### Calculated density and volume per atom of crystals of space group P6/mmm

For 8 crystals of space group P6/mmm, the table gives the density and volume per atom. The calculations used PBE as implemented in VASP. Mean atomic masses are taken from the formulas, not from the calculations.

| crystal | mean atomic mass (u) | density (g/cm³) | volume per atom (Å³) |
|---|---|---|---|
| Li3C8 | 10.63 | 2.42 | 7.3 |
| Ba3Mo | 126.98 | 5.59 | 37.8 |
| Zr4Cl | 80.07 | 5.04 | 26.4 |
| Be7Te | 23.84 | 1.83 | 21.6 |
| Ga2PN | 46.11 | 4.38 | 17.5 |
| PrRh3H | 90.13 | 9.79 | 15.3 |
| Zr3S2 | 67.56 | 5.35 | 21.0 |
| GaSb2Te2 | 113.69 | 5.67 | 33.3 |

The highest density in the table is that of PrRh3H, 9.79 g/cm³. The lowest is that of Be7Te, 1.83 g/cm³. The density and the mean atomic mass tend to rise together. For PrRh3H and Ba3Mo the order is not as expected. PrRh3H has a higher density (9.79 g/cm³ against 5.59 g/cm³) and a lower mean atomic mass (90.13 u against 126.98 u). Density is the mean atomic mass divided by the volume per atom. For Ba3Mo, the volume per atom of 37.8 Å³ is above the 15.3 Å³ of PrRh3H. This more than offsets its heavier atoms, so Ba3Mo is the less dense crystal.

With PBE, calculated volumes are usually slightly too large, which makes the densities slightly too low.